The surface energy and mean nearest-neighbour distance of 9 films with (311) faces were computed with PET-MAD-S 1.6. UPET was used for all runs, and the table shows the results.

```
crystal,crystal structure,film,surface energy (J/m²),mean nearest-neighbour distance (Å)
Ta(311),bcc,6.4 Å,3.01,2.688
Ag(311),fcc,12.2 Å,1.09,2.850
SrF2(311),fluorite,8.8 Å,1.06,2.362
Cu(311),fcc,17.0 Å,1.86,2.493
Rh(311),fcc,6.8 Å,2.60,2.586
Ir(311),fcc,10.4 Å,2.94,2.634
Ru(311),fcc,4.6 Å,2.96,2.357
Mg(311),fcc,8.1 Å,0.83,3.092
Cu3Pt(311),Cu3Au type,6.6 Å,2.01,2.511
```

Across these crystals, the mean nearest-neighbour distance says little about the surface energy. Compare SrF2(311) (mean nearest-neighbour distance 2.362 Å, surface energy 1.06 J/m²) with Ru(311) (mean nearest-neighbour distance 2.357 Å, surface energy 2.96 J/m²). The mean nearest-neighbour distances nearly match, the surface energies do not.